This table gives the density, mean nearest-neighbour distance and band gap of 14 crystals of space group R3, as obtained from r2SCAN+D3(BJ) calculations carried out in the unnamed code.

| crystal | density (g/cm³) | mean nearest-neighbour distance (Å) | band gap (eV) |
|---|---|---|---|
| TiZn2SnO6 | 6.07 | 1.95 | 3.22 |
| YGa3O6 | 6.21 | 1.96 | 3.76 |
| NaLiTaNbO6 | 5.92 | 1.96 | 3.77 |
| Cu6Hg3As4S12 | 5.53 | 2.30 | 0.61 |
| YIn3O6 | 6.71 | 2.14 | 2.65 |
| Pt3TeSe5 | 9.48 | 2.53 | 0.00 |
| Cd2AsPSe6 | 5.29 | 2.36 | 1.48 |
| Sc2GaInO6 | 5.43 | 2.02 | 4.03 |
| Mg6Se5S | 3.14 | 2.51 | 3.50 |
| Nb3SeS5 | 4.84 | 2.48 | 0.00 |
| Ga2SnI6 | 4.64 | 2.63 | 2.22 |
| Sc3GaIn2N6 | 5.13 | 2.04 | 2.01 |
| Sc3Ga2InN6 | 4.91 | 2.01 | 2.27 |
| NaLiNb2O6 | 4.60 | 1.95 | 3.75 |

For these crystals, the density and the mean nearest-neighbour distance appear to vary independently of each other. The mean density is 4.50 g/cm³ for the 3 crystals that contain sulfur and 5.85 g/cm³ for all other entries. The density hardly distinguishes Ga2SnI6 (4.64 g/cm³) from NaLiNb2O6 (4.60 g/cm³), but the mean nearest-neighbour distance does: 2.63 Å against 1.95 Å.